Here are 11 films that contain manganese with their density of states near the Fermi level, maximum atomic spin moment and surface energy. These values come from PBEsol calculations run in FLEUR.

| crystal | crystal structure | film | DOS within 0.2 eV of the Fermi level (states/eV per atom) | max. spin moment of an atom (μB) | surface energy (J/m²) |
|---|---|---|---|---|---|
| V2MnCo(110) | P4/mmm | 4.0 Å | 0.960 | 0.0 | 2.695 |
| MnP(001) | Pnma | 11.6 Å | 0.666 | 2.0 | 2.466 |
| La2MnGa6(111) | Fm-3m | 5.1 Å | 0.705 | 2.3 | 1.258 |
| LaMn2Si2(101) | I4/mmm | 11.1 Å | 0.797 | 2.6 | 1.952 |
| MnCo2Ge(110) | Heusler | 8.0 Å | 0.717 | 3.3 | 2.207 |
| MnFeNi2(110) | Pmmm | 8.1 Å | 1.236 | 3.4 | 2.530 |
| Mn2CoAu(110) | P4/mmm | 6.3 Å | 0.746 | 3.6 | 1.883 |
| MnCoSn2(110) | Heusler | 8.9 Å | 0.667 | 3.6 | 0.449 |
| MnBi(11-20) | NiAs type | 8.4 Å | 0.571 | 3.7 | 0.908 |
| MnNi2Sn(110) | Heusler | 8.4 Å | 0.636 | 3.7 | 1.484 |
| MnO(001) | rock salt | 8.7 Å | 0.357 | 4.2 | 0.636 |

There is a general tendency for the surface energy to be lower when the maximum atomic spin moment is larger, but it is a tendency, not a strict rule. Compare MnFeNi2(110) with La2MnGa6(111). Although MnFeNi2(110) has the larger maximum atomic spin moment, 3.4 μB against 2.3 μB, its surface energy of 2.530 J/m² is higher than that of La2MnGa6(111), 1.258 J/m². The largest maximum atomic spin moment in the table belongs to MnO(001) (4.2 μB). The smallest belongs to V2MnCo(110) (0.0 μB).